Calculated band gap, electron affinity and ionisation energy of films that contain arsenic

Calculated values of band gap, electron affinity and ionisation energy for 6 films that contain arsenic are collected in the table. The calculations used PBE0 in the unnamed code. The crystal structures were relaxed beforehand with another method, PBE.

| crystal | crystal structure | film | band gap (eV) | electron affinity (eV) | ionisation energy (eV) |
|---|---|---|---|---|---|
| Al2Ga3SbAs4(010) | Imm2 | 8.3 Å | 2.126 | 3.453 | 5.6 |
| InAs(110) | zinc blende | 8.8 Å | 1.958 | 3.668 | 5.6 |
| Ga2InAs2P(11-20) | P3m1 | 10.3 Å | 2.201 | 3.549 | 5.8 |
| Ga4SbAsP2(11-20) | R3m | 10.2 Å | 1.898 | 3.640 | 5.5 |
| Al2Ga2SbAs3(11-20) | R3m | 10.4 Å | 1.842 | 3.779 | 5.6 |
| Ga5As2P3(11-20) | R3m | 7.9 Å | 2.510 | 3.462 | 6.0 |

Crystals with a larger electron affinity mostly have a smaller band gap, though not without exceptions. Against the trend, the band gap of InAs(110) (1.958 eV) is larger than that of Ga4SbAsP2(11-20) (1.898 eV), even though the electron affinity of InAs(110) is larger, 3.668 eV against 3.640 eV. Looking at the electron affinity alone, the range runs from 3.453 eV for Al2Ga3SbAs4(010) to 3.779 eV for Al2Ga2SbAs3(11-20).